The table lists 11 crystals of space group I4/mcm with their formation energy and volume per atom. We calculated these values with r2SCAN+SOC, using the unnamed plane-wave code. Unlike the other columns, the mean atomic mass comes from the formula.

| crystal | formation energy (eV/atom) | mean atomic mass (u) | volume per atom (Å³) |
|---|---|---|---|
| AlPt3 | −0.6968 | 153.1 | 14.71 |
| AlPd3 | −0.6428 | 86.6 | 14.55 |
| Al5Pt | −0.4507 | 55.0 | 16.77 |
| Pd3Ge | −0.4220 | 98.0 | 14.88 |
| Al5Pd | −0.3099 | 40.2 | 16.80 |
| Pt3Ge | −0.2689 | 164.5 | 15.26 |
| Al2Cu | −0.1643 | 39.2 | 14.40 |
| RuSn2 | −0.0895 | 112.8 | 19.57 |
| Al5Cu | −0.0200 | 33.1 | 16.11 |
| TaSn2 | 0.0407 | 139.5 | 22.27 |
| KN3 | 1.2359 | 20.3 | 28.84 |

At 28.84 Å³, KN3 shows the largest volume per atom of the set. Al2Cu shows the smallest, with 14.40 Å³. Crystals with a larger volume per atom tend to have a higher formation energy. The trend is not strict. An exception appears for Al5Pt and Al2Cu. Their volumes per atom are 16.77 Å³ and 14.40 Å³, so the volume per atom of Al5Pt is larger. Their formation energies are −0.4507 eV/atom and −0.1643 eV/atom, so the formation energy of Al5Pt is lower. The mean volume per atom is 15.56 Å³ over the 6 crystals that contain aluminium. It is 20.16 Å³ over the remaining crystals.